Density and minimum direct gap of crystals of space group P-4m2

For 8 crystals of space group P-4m2, the table gives the density and minimum direct gap as calculated with r2SCAN+rVV10 using VASP.

| crystal | density (g/cm³) | minimum direct gap (eV) |
|---|---|---|
| Zr3HfO8 | 7.220 | 4.7 |
| GaAlN2 | 4.768 | 3.4 |
| SiSnC2 | 5.506 | 2.3 |
| Al2AsP | 3.084 | 1.7 |
| Ga2AsP | 4.780 | 1.6 |
| Al5GaSb6 | 4.431 | 1.2 |
| GaAlSb2 | 4.877 | 0.9 |
| In2AsP | 5.199 | 0.6 |

Sorting the table by density leaves the minimum direct gap without a clear pattern. The highest density is found for Zr3HfO8 and the lowest for Al2AsP, with 7.220 g/cm³ and 3.084 g/cm³. The density increases steadily along Al2AsP 3.084 g/cm³, Ga2AsP 4.780 g/cm³, In2AsP 5.199 g/cm³, where only one element changes down its group. Averaged over the 4 crystals that contain aluminium, the density is 4.290 g/cm³, against 5.676 g/cm³ for the rest.